**Results for crystals that contain vanadium: net spin moments per atom**

We calculated the net spin moments per atom of 12 crystals that contain vanadium with WC in GPAW and give the results in the table. Before these calculations, the structures had been relaxed with r2SCAN. The mean atomic mass is not a calculated result. It follows directly from the formula.

```
crystal                   mean atomic mass (u)  net moment per atom (μB)
TiVO3 (cubic perovskite)                  29.4                      0.60
VAg8 (I4/mmm)                            101.5                      0.38
VO2 (P4_2/mnm)                            27.6                      0.33
Ta2VMoO6 (R3)                             60.5                      0.28
TiV3O8 (Cm)                               27.4                      0.25
CsVMo2O8 (P-3m1)                          42.0                      0.17
Hf2NbVO8 (Cmm2)                           52.4                      0.17
V2AlB2 (Cmmm)                             30.1                      0.16
HfVW2O8 (P-4m2)                           60.4                      0.12
ZrHf2VO8 (Cmmm)                           52.3                      0.08
HfTi2VO8 (P-4m2)                          37.8                      0.08
VSe (Cmcm)                                65.0                      0.00
```

No crystal here has a net spin moment per atom above that of TiVO3, which is 0.60 μB, and none has one below that of VSe, which is 0.00 μB. The mean atomic masses do not follow the net spin moments per atom in any clear way in these data. Averaged over the 4 crystals that contain hafnium, the net spin moment per atom is 0.11 μB. Over the rest it is 0.27 μB.